Computed density of states near the Fermi level and maximum atomic spin moment across point defects in crystals that contain iron

In the following table, 6 point defects in crystals that contain iron are compared by their density of states near the Fermi level and maximum atomic spin moment, each value calculated with TPSS in VASP.

| crystal | crystal structure | defect | DOS within 0.4 eV of the Fermi level (states/eV per atom) | max. spin moment of an atom (μB) |
|---|---|---|---|---|
| MnFePt6 | P4/mmm | 16.7% Ag | 0.76 | 3.9 |
| Fe2P | P4/nmm | 25% Mn | 0.82 | 2.9 |
| Mn6FeCu | Pm-3 | 16.7% Hf | 1.17 | 1.3 |
| Fe | bcc | 12.5% Zn | 0.73 | 2.3 |
| Fe11Si5 | Pm-3m | 20% Sb | 0.76 | 2.7 |
| FeCo | CsCl type | 12.5% Sc | 0.70 | 2.6 |

Comparing maximum atomic spin moment with density of states near the Fermi level across the table reveals no clear pattern. The density of states near the Fermi level spans from 0.70 states/eV per atom for FeCo with 12.5% Sc up to 1.17 states/eV per atom for Mn6FeCu with 16.7% Hf.